Density of states near the Fermi level, distance to the site's neighbours and change in volume per atom for a set of point defects in crystals that contain vanadium

The table lists density of states near the Fermi level, distance to the site's neighbours and change in volume per atom for 6 point defects in crystals that contain vanadium, calculated with r2SCAN in the unnamed plane-wave code.

```
crystal,crystal structure,defect,DOS within 0.4 eV of the Fermi level (states/eV per atom),mean distance to neighbours (Å),change in volume (%)
V15Ru,Pm-3m,"Fe-doped, cell of 32 atoms",1.3,2.5295,-1.0
V5SiB2,I4/mcm,"Nb-doped, cell of 32 atoms",0.4,2.3271,1.6
TiVMo2N4,P-3m1,25% O,0.5,2.2069,1.2
ZrV2,I4_1/amd,"Na-doped, +2.4% biaxial strain in the (001) plane, cell of 24 atoms",1.4,3.2349,2.6
V2O3,R-3c,6.25% Mn,0.5,2.1082,0.1
Ta2V3Mn,R-3m,25% Ti,0.6,2.9335,-0.6
```

The data show a tendency for density of states near the Fermi level to increase with distance to the site's neighbours: entries with a larger distance to the site's neighbours mostly have a higher density of states near the Fermi level. Compared with V2O3 with 6.25% Mn, Nb-doped V5SiB2 has a larger distance to the site's neighbours (2.3271 Å against 2.1082 Å) but a lower density of states near the Fermi level (0.4 states/eV per atom against 0.5 states/eV per atom), contrary to the tendency.